For 13 chlorine-doped crystals, the substitution energy and distance to the site's neighbours were calculated with MACE-MPA-0. The calculations were run in MACE 0.3.16, and the results are collected in the table below.

```
crystal      crystal structure                             defect  substitution energy (eV)  mean distance to neighbours (Å)
TiSnSe3S                     –  Cl-doped, sheet, cell of 36 atoms                    −1.516                           2.5515
NaLaSeO                    R3m         Cl-doped, cell of 52 atoms                    −0.919                           2.9367
SrGa2Te2Se2               Cccm         Cl-doped, cell of 28 atoms                    −0.547                           2.9870
Zn5HgSeS5                 P3m1         Cl-doped, cell of 48 atoms                     0.006                           2.6136
MnS                       R-3m         Cl-doped, cell of 28 atoms                     0.264                           2.7368
CuO                   wurtzite         Cl-doped, cell of 36 atoms                     0.366                           2.3939
In2CO                     P3m1         Cl-doped, cell of 36 atoms                     1.837                           2.6578
Ca3CdO4                   Cmmm         Cl-doped, cell of 32 atoms                     2.596                           2.6347
Ta2O5                     Cmmm         Cl-doped, cell of 28 atoms                     2.740                           2.4580
TaVC                      P3m1         Cl-doped, cell of 27 atoms                     2.940                           2.3463
Ba3HfTi2O9                Pmm2         Cl-doped, cell of 30 atoms                     3.265                           2.4987
Zr4HfN5                   I4/m         Cl-doped, cell of 40 atoms                     4.033                           2.5266
Ta2NbN3                   Amm2         Cl-doped, cell of 30 atoms                     4.174                           2.3776
```

The distance to the site's neighbours ranges from 2.3463 Å for Cl-doped TaVC to 2.9870 Å for Cl-doped SrGa2Te2Se2. In general, the substitution energy falls as the distance to the site's neighbours rises, though not in every case. The tendency does not hold for Cl-doped MnS and Cl-doped TiSnSe3S: Cl-doped MnS has the larger distance to the site's neighbours, 2.7368 Å against 2.5515 Å, but a higher substitution energy, 0.264 eV against −1.516 eV. Cl-doped Zr4HfN5 and Cl-doped CuO form a second exception. Cl-doped Zr4HfN5 has the larger distance to the site's neighbours of the two, at 2.5266 Å against 2.3939 Å. Its substitution energy, however, is higher than that of Cl-doped CuO, at 4.033 eV against 0.366 eV. Among the 3 entries that contain tantalum, the mean distance to the site's neighbours is 2.3940 Å. Among the other entries, it is 2.6537 Å. Cl-doped TiSnSe3S and Cl-doped Zr4HfN5 have nearly the same distance to the site's neighbours, at 2.5515 Å and 2.5266 Å. Their substitution energies, however, differ clearly: −1.516 eV and 4.033 eV. The defect energies are for neutral defects. They refer to atoms exchanged with the pure elements.